## Crystals that contain manganese: elastic constant C44, mean nearest-neighbour distance, Poisson's ratio and Debye temperature

The table below lists 10 crystals that contain manganese with their elastic constant C44, mean nearest-neighbour distance, Poisson's ratio and Debye temperature, all calculated with PET-OMat-S in UPET.

| crystal | structure | C44 (GPa) | mean nearest-neighbour distance (Å) | Poisson's ratio | elastic Debye temperature (K) |
|---|---|---|---|---|---|
| Mn5Mo3 | P4/mmm | 60 | 2.5514 | 0.34 | 364.28 |
| MnZn5O6 | P3m1 | 34 | 2.0115 | 0.36 | 394.93 |
| Mn4Co2SiSn | P-4m2 | 125 | 2.4774 | 0.31 | 465.25 |
| Nb2MnFe | P4/mmm | 60 | 2.6585 | 0.34 | 389.27 |
| Mn3InC | Pm-3m | 55 | 2.1213 | 0.28 | 390.90 |
| MnGa2Ru | P4/mmm | 53 | 2.6166 | 0.32 | 320.35 |
| MnPtAs | half-Heusler | 35 | 2.6022 | 0.39 | 213.77 |
| MnGaPtOs | R3m | 61 | 2.6511 | 0.34 | 303.08 |
| MnFePt6 | Fm-3m | 101 | 2.7697 | 0.33 | 280.97 |
| MnFe2Co | P3m1 | 114 | 2.4115 | 0.12 | 564.71 |

There is a general tendency for the mean nearest-neighbour distance to be smaller in crystals whose Debye temperature is higher. An exception appears with Nb2MnFe and MnPtAs. The mean nearest-neighbour distance of Nb2MnFe is larger (2.6585 Å, against 2.6022 Å for MnPtAs), even though Nb2MnFe has the higher Debye temperature (389.27 K, against 213.77 K). Likewise, Mn4Co2SiSn and Mn3InC do not follow the tendency. With 465.25 K, the Debye temperature of Mn4Co2SiSn is higher than the 390.90 K of Mn3InC, but its mean nearest-neighbour distance of 2.4774 Å is larger than the 2.1213 Å found for Mn3InC. The largest mean nearest-neighbour distance in the table belongs to MnFePt6 (2.7697 Å). The smallest mean nearest-neighbour distance belongs to MnZn5O6 (2.0115 Å).